Below are the ionisation energy and minimum direct gap of 9 films with (100) faces. All values come from calculations with HSE06@PBE in GPAW. These calculations use structures that had already been relaxed with PBE.

```
crystal      crystal structure                   film  ionisation energy (eV)  minimum direct gap (eV)
Ag2IBr(100)             P4/nmm                  6.4 Å                    6.10                     1.45
KMgAs(100)              P4/nmm                 11.4 Å                    4.05                     1.49
BaZnPF(100)             P4/nmm                  6.3 Å                    4.24                     1.63
Pb2SeS(100)               Pmmn                  8.6 Å                    5.13                     1.91
Si2SO3(100)                  –  8 Å, S at the surface                    4.96                     2.57
GeO2(100)                 Pbcn                  6.6 Å                    9.77                     3.63
SnSiO4(100)            P-42_1m                  4.5 Å                    9.30                     4.31
HfO2(100)             P4_2/nmc                  3.6 Å                    7.43                     5.73
CsClO3(100)             Pmn2_1                  9.8 Å                    7.33                     6.71
```

The largest minimum direct gap belongs to CsClO3(100), at 6.71 eV. The smallest minimum direct gap belongs to Ag2IBr(100), at 1.45 eV. Crystals with a higher ionisation energy tend to have a larger minimum direct gap as well, though not without exception. Compare GeO2(100) with CsClO3(100): the ionisation energy is higher for GeO2(100) (9.77 eV) than for CsClO3(100) (7.33 eV), while the minimum direct gap of GeO2(100) (3.63 eV) is smaller than that of CsClO3(100) (6.71 eV). This is an exception to the tendency. If we take only the 5 crystals that contain oxygen, the mean minimum direct gap is 4.59 eV. The crystals outside this group give a mean of 1.62 eV.